Table of lattice parameter c and mean nearest-neighbour distance: crystals of the WC type

Listed below are lattice parameter c and mean nearest-neighbour distance of 10 crystals of the WC type. All values were calculated with PBE+D3(BJ) using VASP 6.6.1.

```
crystal,c (Å),mean nearest-neighbour distance (Å)
GaN,2.6702,2.17
BP,2.6027,2.16
InAg,4.5814,2.94
CdSe,3.5213,2.87
InN,2.9286,2.37
BiP,3.7358,2.91
GaAg,4.3856,2.78
LuTe,3.9581,3.02
MoN,2.8372,2.17
CdS,3.4168,2.75
```

A larger lattice parameter c tends to go with a larger mean nearest-neighbour distance, though not without exceptions. The tendency fails for GaAg and BiP: lattice parameter c 4.3856 Å against 3.7358 Å, mean nearest-neighbour distance 2.78 Å against 2.91 Å. The crystal with the larger lattice parameter c, GaAg, has the smaller mean nearest-neighbour distance. The mean nearest-neighbour distance is largest for LuTe and smallest for BP.